## Crystals of space group R-3m that contain oxygen: volume per atom and density

The table listed the volume per atom and density of 8 crystals of space group R-3m that contain oxygen, calculated with PET-MAD-S 1.6+D3(BJ) in UPET. The column of mean atomic masses was obtained from the formulas, not from the calculations.

\begin{tabular}{lrrr}
\hline
crystal & mean atomic mass (u) & volume per atom (Å³) & density (g/cm³) \\
\hline
LiAlO2 & 16 & 7.82 & 3.501 \\
LiCoO2 & 24 & 7.87 & 5.161 \\
NaCoO2 & 28 & 9.16 & 5.165 \\
KCoO2 & 33 & 10.89 & 4.955 \\
InCuO2 & 53 & 13.50 & 6.469 \\
Zr3Hf2O10 & 53 & 10.78 & 8.117 \\
RbLuO2 & 73 & 16.03 & 7.574 \\
Tl2O & 142 & 22.98 & 10.230 \\
\hline
\end{tabular}

- The table showed a tendency for crystals of larger volume per atom to have a higher mean atomic mass.
- An exception was KCoO2: its volume per atom of 10.89 Å³ was larger than the 10.78 Å³ of Zr3Hf2O10, yet its mean atomic mass, 33 u, was lower than that of Zr3Hf2O10, 53 u.
- Down the group, the volume per atom rose at every step: LiCoO2 7.87 Å³, NaCoO2 9.16 Å³, KCoO2 10.89 Å³.